## Comparing formation energy, effective electron mass and mean nearest-neighbour distance across crystals of space group P-62m

Here we have calculated the formation energy, effective electron mass and mean nearest-neighbour distance for 6 crystals of space group P-62m, using r2SCAN as the method and VASP as the program, and collected the results in a table.

| crystal | formation energy (eV/atom) | electron mass (mₑ) | mean nearest-neighbour distance (Å) |
|---|---|---|---|
| K5CuSe3 | -1.01 | 0.292 | 2.89 |
| K5NaSe3 | -1.12 | 0.301 | 3.07 |
| NaCaP | -0.97 | 0.322 | 2.90 |
| Mg4AsCl5 | -1.68 | 0.324 | 2.52 |
| Cs5NaSe3 | -1.16 | 0.353 | 3.26 |
| Y3VO6 | -3.39 | 0.520 | 2.06 |

In most cases, the crystal with the higher formation energy of a pair is also the one whose effective electron mass is smaller, so one property tends to fall as the other rises. Not every pair follows the trend, however. NaCaP has a higher formation energy than K5CuSe3, with -0.97 eV/atom compared with -1.01 eV/atom, but its effective electron mass of 0.322 mₑ is larger than the 0.292 mₑ of K5CuSe3. Averaged over the 3 crystals that contain sodium, the formation energy is -1.08 eV/atom. For all the other crystals, the average is -2.03 eV/atom. Reading down the column, we find that the formation energy is highest for NaCaP, at -0.97 eV/atom, and lowest for Y3VO6, at -3.39 eV/atom.